### Table of formation energy and lattice parameter a for crystals with the cubic Laves structure

Each row gives the formation energy and lattice parameter a of one of 9 crystals with the cubic Laves structure, as calculated with PBEsol in the unnamed plane-wave code.

```
crystal  formation energy (eV/atom)   a (Å)
Ir2W                         0.3154  7.1445
NbMo2                        0.1071  7.3790
Cu2Sn                        0.0217  7.1303
NbCr2                       −0.0331  6.8699
BaRh2                       −0.0995  7.7613
NaBi2                       −0.1361  9.2997
KBi2                        −0.3011  9.4492
RbBi2                       −0.3083  9.5327
CsBi2                       −0.3310  9.6353
```

Of all entries, CsBi2 has the largest lattice parameter a, at 9.6353 Å, and NbCr2 the smallest, at 6.8699 Å. On the whole, as lattice parameter a rises, formation energy falls, with some departures. Ir2W and NbCr2 do not fit. The lattice parameter a is larger for Ir2W (7.1445 Å against 6.8699 Å), while the formation energy of Ir2W is higher (0.3154 eV/atom against −0.0331 eV/atom). For the 4 crystals that contain bismuth, the mean lattice parameter a is 9.4792 Å, against 7.2570 Å for the others. Nearly equal lattice parameter a does not mean nearly equal formation energy. For Ir2W and Cu2Sn the lattice parameter a is 7.1445 Å and 7.1303 Å, the formation energy 0.3154 eV/atom and 0.0217 eV/atom. In the series NaBi2 9.2997 Å, KBi2 9.4492 Å, RbBi2 9.5327 Å, CsBi2 9.6353 Å, the lattice parameter a increases at every step down the group.